## Computed formation energy and static permittivity for crystals of space group I4/mmm

Listed below are 13 crystals of space group I4/mmm together with their formation energy and static permittivity. These quantities were computed at the PBEsol level, and Quantum ESPRESSO was used for all calculations.

| crystal | formation energy (eV/atom) | static relative permittivity |
|---|---|---|
| Ba2HfO4 | -3.250 | 30.56 |
| Ca2SiO4 | -3.056 | 16.06 |
| Rb2SnBr2Cl4 | -1.495 | 8.80 |
| Cs2SnBr4Cl2 | -1.482 | 6.88 |
| ZnCd2Br4F2 | -1.225 | 15.56 |
| Li2CN2 | -0.720 | 5.20 |
| Li2SiN2 | -0.414 | 6.66 |
| K2PdH4 | -0.321 | 5.89 |
| K2MgH4 | -0.300 | 7.65 |
| Na2PdH4 | -0.280 | 7.10 |
| CaC2 | 0.073 | 10.02 |
| SrC2 | 0.092 | 9.79 |
| BaC2 | 0.159 | 11.77 |

The highest static permittivity in the table is found for Ba2HfO4 (30.56), and the lowest for Li2CN2 (5.20). Within this set, the static permittivity and the formation energy appear to be unrelated.